### A computational survey of density and volume per atom in crystals of two elements

The following table summarizes calculated density and volume per atom for 8 crystals of two elements. The calculations employed PBE as implemented in VASP 6.6.1. The mean atomic mass requires no calculation and is obtained from the chemical formula.

```
crystal,structure,density (g/cm³),mean atomic mass (u),volume per atom (Å³)
IrRu2,cubic Laves,14.8,131.45,14.8
GaSi2,P-6m2,3.3,41.96,20.8
CdO3,ReO3 type,3.7,40.10,18.2
Pt2Mo,Immm,17.5,162.04,15.4
K2Ge,P6/mmm,2.5,50.28,33.7
HfO2,P4mm,10.6,70.16,11.0
WSi4,Im-3m,5.5,59.24,17.9
AuW,P4/mmm,19.0,190.41,16.6
```

A higher density is, for the most part, accompanied by a smaller volume per atom. This tendency is not without exceptions. Although AuW has the higher density (19.0 g/cm³ against 10.6 g/cm³ for HfO2), its volume per atom of 16.6 Å³ is larger than that of HfO2, 11.0 Å³. Density depends on both mean atomic mass and volume per atom. In the case of AuW and HfO2, the larger volume per atom of AuW is more than offset by its mean atomic mass of 190.41 u, compared with 70.16 u for HfO2, so that AuW is the denser of the two. The volume per atom ranges from 11.0 Å³ for HfO2 to 33.7 Å³ for K2Ge.